### The lattice parameter c, volume per atom and density of states near the Fermi level of crystals of space group I4/mmm that contain arsenic compared

In the table that follows, each of 8 crystals of space group I4/mmm that contain arsenic is listed with its lattice parameter c, volume per atom and density of states near the Fermi level, as calculated in VASP with LDA.

| crystal | c (Å) | volume per atom (Å³) | DOS within 0.2 eV of the Fermi level (states/eV per atom) |
|---|---|---|---|
| MoAs2 | 8.3694 | 15.524 | 0.68 |
| NbAs2 | 8.4381 | 16.103 | 0.46 |
| TaAs2 | 8.4497 | 16.106 | 0.43 |
| WAs2 | 10.9848 | 17.384 | 0.64 |
| LaPd2As2 | 10.3148 | 18.650 | 0.31 |
| SrPd2As2 | 10.1418 | 18.953 | 0.37 |
| BaRh2As2 | 12.7237 | 20.229 | 0.61 |
| BaRu2As2 | 11.9373 | 20.291 | 0.33 |

If we order the crystals by volume per atom, the lattice parameter c mostly increases along the list, so a larger volume per atom tends to come with a larger lattice parameter c. SrPd2As2 and WAs2 go against this tendency. SrPd2As2 has the larger volume per atom (18.953 Å³ against 17.384 Å³), yet its lattice parameter c is smaller: 10.1418 Å against 10.9848 Å. The volume per atom ranges from 15.524 Å³ for MoAs2 up to 20.291 Å³ for BaRu2As2.